Summary of distance to the site's neighbours and gap between filled and empty levels for antimony-doped crystals that contain arsenic

We calculated the distance to the site's neighbours and gap between filled and empty levels of 8 antimony-doped crystals that contain arsenic with r2SCAN, using VASP, and the results are given below.

```
crystal     crystal structure                      defect  mean distance to neighbours (Å)  gap between filled and empty levels (eV)
In6As5P                    Pm  Sb-doped, cell of 24 atoms                            2.768                                     0.076
CaZn2As2                P-3m1  Sb-doped, cell of 30 atoms                            2.850                                     0.000
InAs              zinc blende  Sb-doped, cell of 32 atoms                            2.784                                     0.240
Al5GaAs2P4                 Cm  Sb-doped, cell of 36 atoms                            2.586                                     1.742
K2SnAs2                  Ibam  Sb-doped, cell of 30 atoms                            2.715                                     0.308
CdSnAs2                 I-42d  Sb-doped, cell of 32 atoms                            2.686                                     0.000
Ga2AsP                  P-4m2  Sb-doped, cell of 32 atoms                            2.574                                     1.283
Ga3InAs4                 P3m1  Sb-doped, cell of 48 atoms                            2.621                                     0.274
```

For the crystals that contain gallium, 3 in all, the mean gap between filled and empty levels came to 1.100 eV. The others averaged 0.125 eV. Crystals with a larger distance to the site's neighbours mostly had a smaller gap between filled and empty levels. A counterexample was Sb-doped InAs compared with Sb-doped CdSnAs2. Its distance to the site's neighbours of 2.784 Å exceeded the 2.686 Å of Sb-doped CdSnAs2, but its gap between filled and empty levels of 0.240 eV was larger than the 0.000 eV of Sb-doped CdSnAs2.